## Crystals that contain sulfur: calculated net spin moment per atom, formation energy and density

The entries of the following table give the net spin moment per atom, formation energy and density of 12 crystals that contain sulfur, as computed with LDA in the unnamed plane-wave code. The mean atomic mass given in the table is not a calculated result but follows directly from the chemical formula. The densities from LDA are usually slightly too high, since the volumes it gives are slightly smaller than measured ones.

\begin{tabular}{lrrrrr}
\hline
crystal & structure & net moment per atom (μB) & formation energy (eV/atom) & density (g/cm³) & mean atomic mass (u) \\
\hline
Re2TeSe2S & P3m1 & 0.00 & -0.1229 & 9.84 & 115.00 \\
FeCu3Se2S2 & Cmm2 & 0.38 & -0.2837 & 5.35 & 58.57 \\
FeNiS2 & Fd-3m & 0.56 & -0.3335 & 5.90 & 44.66 \\
FeCu3S4 & P-43m & 0.38 & -0.3756 & 4.49 & 46.84 \\
MnNiS2 & Fd-3m & 0.72 & -0.4006 & 5.63 & 44.44 \\
MnNiS2 & R-3m & 0.75 & -0.4028 & 5.62 & 44.44 \\
MnNiS2 & Imma & 0.79 & -0.4118 & 5.67 & 44.44 \\
MgNiS2 & Fd-3m & 0.19 & -0.8265 & 4.19 & 36.78 \\
ReW2MoS8 & P-6m2 & 0.00 & -0.9015 & 7.40 & 75.53 \\
TiReS4 & P-6m2 & 0.00 & -0.9208 & 5.85 & 60.39 \\
TaReW2S8 & P-6m2 & 0.00 & -0.9300 & 7.92 & 82.61 \\
KTiSeS & Pmm2 & 0.23 & -1.0849 & 2.92 & 49.50 \\
\hline
\end{tabular}

In these crystals, a larger net spin moment per atom generally goes along with a lower mean atomic mass. The trend does not hold for every pair. For FeNiS2 the net spin moment per atom is 0.56 μB, larger than the 0.19 μB of MgNiS2, but the mean atomic mass of FeNiS2 is 44.66 u, which is higher than the 36.78 u found for MgNiS2.